### Calculated transverse speed of sound and Young's modulus for a set of crystals that contain niobium

The following table presents the transverse speed of sound and Young's modulus of 11 crystals that contain niobium, as calculated with PBEsol using the unnamed plane-wave code.

```
crystal             transverse speed of sound (km/s)  Young's modulus (GPa)
Ta6Nb (R-3)                                    2.033                 177.39
ZrNb3N4 (P-6m2)                                4.897                 491.67
TaNb5N6 (P-6m2)                                4.740                 539.06
Nb2MnGe (Ama2)                                 3.307                 250.37
NbTlO4 (P2/c)                                  2.440                 126.15
HfTaNb2C4 (P4/mmm)                             4.485                 533.75
NbAlO4 (Pbcn)                                  4.785                 300.60
Nb2MoCN2 (P-6m2)                               4.883                 501.83
TaNb (P4/mmm)                                  1.942                 134.97
NbRu2 (I4/mmm)                                 2.605                 204.66
NbSi3N4 (Pm-3m)                                3.901                 200.95
```

- As a rule, though with some deviations, the crystals whose transverse speed of sound is higher are also those whose Young's modulus is higher.
- One deviation concerns ZrNb3N4 and TaNb5N6. The transverse speed of sound is higher for ZrNb3N4, at 4.897 km/s against 4.740 km/s, but the Young's modulus of ZrNb3N4, 491.67 GPa, is lower than that of TaNb5N6, 539.06 GPa.
- The 4 crystals that contain nitrogen have a mean Young's modulus of 433.38 GPa, while the remaining crystals have a mean of 246.84 GPa.
- The values of the Young's modulus span the interval between 126.15 GPa, found for NbTlO4, and 539.06 GPa, found for TaNb5N6.
- With transverse speeds of sound of 4.740 km/s and 4.785 km/s, TaNb5N6 and NbAlO4 are nearly alike in this respect. Their Young's moduli, however, are 539.06 GPa and 300.60 GPa respectively.